Computed outward shift of the neighbours and defect formation energy of aluminium vacancies in crystals that contain arsenic

For 7 aluminium vacancies in crystals that contain arsenic, the outward shift of the neighbours and defect formation energy listed in the table are results of calculations carried out with SevenNet at the SevenNet-0+D3(BJ) level.

```
crystal       crystal structure                                                defect  mean outward shift of neighbours (Å)  defect formation energy (eV)
Al5InAs6                   P3m1            Al vacancy (site 3 of 5), cell of 47 atoms                                -0.260                          2.51
Al3Ga2As5                   R3m            Al vacancy (site 2 of 3), cell of 29 atoms                                -0.288                          2.60
Al4GaInAs2P4                 C2            Al vacancy (site 4 of 4), cell of 47 atoms                                -0.333                          2.64
Al5GaAs3P3                 P3m1            Al vacancy (site 2 of 5), cell of 47 atoms                                -0.279                          3.13
Al2SbAs                    P3m1  Al vacancy (next to 3 As and 1 Sb), cell of 35 atoms                                -0.173                          1.74
Al2InAsP2                  P3m1   Al vacancy (next to 1 As and 3 P), cell of 23 atoms                                -0.248                          3.09
Al5SbAs3P                    Cm   Al vacancy (next to 2 As and 2 P), cell of 29 atoms                                -0.243                          2.72
```

The defect formation energy spans the range from 1.74 eV for the Al vacancy in Al2SbAs to 3.13 eV for the Al vacancy in Al5GaAs3P3. No consistent connection between the outward shift of the neighbours and the defect formation energy emerges from these data. A mean defect formation energy of 2.90 eV is found for the 4 crystals that contain phosphorus, whereas the others reach an average of 2.28 eV.

The defects are neutral, and their energies refer to atoms exchanged with the pure elements.